### Calculated shear modulus and volume per atom for crystals that contain niobium

Below are the shear modulus and volume per atom of 17 crystals that contain niobium. They were calculated with UPET, using PET-MAD-S 1.6.

| crystal | shear modulus (GPa) | volume per atom (Å³) |
|---|---|---|
| TiNb3 (P4/mmm) | 12.84 | 17.93 |
| Ba4ScNbSe8 (C2/m) | 24.36 | 30.59 |
| Nb6AuIr (Pm-3) | 37.76 | 17.44 |
| NbInS2O2 (Cmmm) | 52.37 | 16.53 |
| ZrTa3Nb2Sn2 (Pmm2) | 56.79 | 19.16 |
| NbMoAs2 (P2_1/m) | 71.82 | 17.16 |
| NbMo3As4 (Pm) | 75.13 | 16.75 |
| NbWAsC (Pmma) | 78.06 | 14.18 |
| NbRu2 (cubic Laves) | 81.28 | 15.37 |
| Nb8AsP7 (C2) | 98.41 | 16.19 |
| NbW3 (Fm-3m) | 101.13 | 16.44 |
| NbV8MoSi6 (I-42m) | 112.63 | 13.45 |
| Ti2NbMoN4 (P2/m) | 134.61 | 9.91 |
| TaNb4C3N2 (Amm2) | 135.76 | 11.33 |
| Hf2Ta2NbC5 (Imm2) | 158.35 | 11.62 |
| HfNb3N4 (Pmm2) | 181.42 | 10.87 |
| TaNb5N6 (Cm) | 213.88 | 10.91 |

The largest volume per atom was found for Ba4ScNbSe8, at 30.59 Å³. The smallest volume per atom belonged to Ti2NbMoN4, at 9.91 Å³. Volume per atom and shear modulus tended to move in opposite directions: where the volume per atom was larger, the shear modulus was mostly lower. Against this tendency, the shear modulus of NbW3 (101.13 GPa) was higher than that of NbWAsC (78.06 GPa), even though its volume per atom was larger (16.44 Å³ against 14.18 Å³).